## Computed degree of spin polarisation near the Fermi level, density of states near the Fermi level, net spin moment per atom and Fermi velocity for a set of crystals that contain cobalt

Listed below are 9 crystals that contain cobalt, each with its degree of spin polarisation near the Fermi level, density of states near the Fermi level, net spin moment per atom and Fermi velocity as calculated with AM05 in VASP. All structures had first been relaxed with PBEsol.

\begin{tabular}{lrrrrr}
\hline
crystal & structure & degree of spin polarisation (\%) & DOS within 0.2 eV of the Fermi level (states/eV per atom) & net moment per atom (μB) & mean Fermi velocity (×10⁵ m/s) \\
\hline
CoCu & CsCl type & 68.4 & 0.90 & 0.7 & 3.217 \\
FeCoNiPd & P2/m & 68.8 & 0.95 & 1.4 & 3.140 \\
CoCu & NiAs type & 65.8 & 1.01 & 0.8 & 3.125 \\
CoNiRu2 & P3m1 & 19.5 & 1.21 & 0.4 & 3.054 \\
CoNiPd2 & P3m1 & 67.8 & 1.25 & 0.8 & 2.812 \\
TiCo3 & Cu3Au type & 45.8 & 1.32 & 0.6 & 2.271 \\
CoNi2Si & Heusler & 53.8 & 1.27 & 0.3 & 2.136 \\
MnFe2Co & P4/mmm & 13.2 & 1.15 & 1.9 & 2.035 \\
Co2BrN & P3m1 & 19.2 & 1.07 & 0.3 & 1.656 \\
\hline
\end{tabular}

Where the Fermi velocity is higher, the degree of spin polarisation near the Fermi level is usually higher too. One exception is CoNiRu2: its Fermi velocity is higher than that of CoNi2Si (3.054 ×10⁵ m/s against 2.136 ×10⁵ m/s), yet its degree of spin polarisation near the Fermi level, 19.5 %, is lower than that of CoNi2Si, 53.8 %. Across the table, the degree of spin polarisation near the Fermi level is highest for FeCoNiPd (68.8 %) and lowest for MnFe2Co (13.2 %).